Values of minimum direct gap and effective electron mass for a set of crystals that contain selenium

The table lists minimum direct gap and effective electron mass for 11 crystals that contain selenium. I calculated every value with vdW-DF-C09, running SIESTA. Relaxation of the structures was done earlier, with PBE+D3(BJ).

| crystal | structure | minimum direct gap (eV) | electron mass (mₑ) |
|---|---|---|---|
| Zr2SeS3 | P3m1 | 1.0 | 0.617 |
| WMoSe3S | P3m1 | 1.3 | 0.608 |
| Mo4Se7S | P3m1 | 1.1 | 0.579 |
| WMoSe2S2 | P3m1 | 1.5 | 0.553 |
| Mo2TeSe3 | P3m1 | 1.1 | 0.543 |
| W4Se7S | P3m1 | 1.2 | 0.490 |
| GeSn3Se4S4 | P3m1 | 0.6 | 0.476 |
| WSeS | P-3m1 | 1.1 | 0.439 |
| Sn4Se5S3 | P3m1 | 0.8 | 0.304 |
| Ga8TeSe7 | P3m1 | 0.5 | 0.092 |
| In2SeS | P3m1 | 0.5 | 0.087 |

Crystals with a larger effective electron mass mostly have a larger minimum direct gap as well, though not in every case. Zr2SeS3 doesn't follow this. Its effective electron mass is larger than that of W4Se7S (0.617 mₑ against 0.490 mₑ), yet its minimum direct gap, 1.0 eV, is smaller than the 1.2 eV of W4Se7S. Keep in mind that some of these crystals exist only on paper, and the calculations say nothing about whether each one can be made.